### Worked example: elastic constant C44 and lattice parameter a of crystals of space group P4/m

In this exercise we work with 10 crystals of space group P4/m, whose elastic constant C44 and lattice parameter a were computed at the MACE-MPA-0 level in MACE 0.3.16.

| crystal | C44 (GPa) | a (Å) |
|---|---|---|
| Fe5CuRh4 | 109 | 6.6860 |
| Fe5NiRh4 | 108 | 6.6867 |
| Sr2ZrHfO6 | 89 | 5.8124 |
| Sr2ZrSnO6 | 82 | 5.7877 |
| Na2TaNbO6 | 80 | 5.5591 |
| Ti4NbRu5 | 75 | 6.9290 |
| LaNdB4C4 | 67 | 5.3708 |
| ZrNbPb2O6 | 39 | 5.8287 |
| Y4AlPd4Bi | 31 | 7.6105 |
| ReWS6 | 8 | 6.0818 |

No clear connection between lattice parameter a and elastic constant C44 can be read from these values.

Not all of the crystals here need be makeable, and calculations of this kind cannot settle that. Some exist only on paper.